**Work function, mean nearest-neighbour distance and surface energy for a set of films that contain palladium**

Using the unnamed code with PBEsol, we obtained the work function, mean nearest-neighbour distance and surface energy of 15 films that contain palladium, listed below.

| crystal | crystal structure | film | work function (eV) | mean nearest-neighbour distance (Å) | surface energy (J/m²) |
|---|---|---|---|---|---|
| SrPdP(11-20) | P6_3/mmc | 6.1 Å | 3.4 | 2.5766 | 1.188 |
| Hf2Pd(100) | I4/mmm | 4.9 Å | 3.8 | 2.7940 | 2.288 |
| PdPtSiGe(010) | Pmc2_1 | 12.2 Å | 4.4 | 2.4375 | 1.746 |
| PdSeS(010) | Pca2_1 | 17.1 Å | 4.4 | 2.2691 | 0.579 |
| PdGe(010) | Pnma | 5.4 Å | 4.5 | 2.4542 | 1.304 |
| V4Pd5(001) | I4/mmm | 5.5 Å | 4.6 | 2.5380 | 2.217 |
| Co2NiPd(11-20) | R-3m | 5.1 Å | 4.7 | 2.3733 | 2.323 |
| NiPdGe2(100) | Pmn2_1 | 8.8 Å | 4.7 | 2.3746 | 1.513 |
| Ni5Pd(100) | C2/m | 11.3 Å | 4.7 | 2.4068 | 2.460 |
| Fe3CoNiPd(010) | Cm | 5.4 Å | 4.8 | 2.4056 | 2.542 |
| Cu3Pd(311) | Cu3Au type | 6.6 Å | 4.8 | 2.4854 | 1.958 |
| Ni3Pd2PtSi3(010) | Amm2 | 10.5 Å | 4.9 | 2.3255 | 2.011 |
| CuPd(110) | CsCl type | 18.8 Å | 5.2 | 2.5558 | 1.749 |
| PdRu3(111) | Cu3Au type | 13.1 Å | 5.2 | 2.6165 | 2.413 |
| PdPt4(100) | C2/m | 8.0 Å | 5.6 | 2.6646 | 2.184 |

No clear trend links the surface energy to the mean nearest-neighbour distance within this table.